Using GPAW with TASK, the minimum direct gaps were calculated for 7 crystals of space group Pm, and the table below gives the values. Structural relaxation had already been done with PBE, and the calculations use those structures. As for the mean atomic mass, it follows from the formula rather than from the calculations.

```
crystal	mean atomic mass (u)	minimum direct gap (eV)
Al4Te2SeS	59.27	2.471
GaAl3As4	56.29	2.113
Zn4TeSe2S	72.39	2.061
AlGaIn2N4	47.80	1.722
Cd4TeSe2S	95.91	1.573
AlGaIn2As2P2	67.27	1.497
Li2SbH2Cl	28.85	1.153
```

Within this set, the minimum direct gap and the mean atomic mass do not follow each other in any clear way. The 3 crystals that contain sulfur have a mean minimum direct gap of 2.035 eV, the others one of 1.621 eV.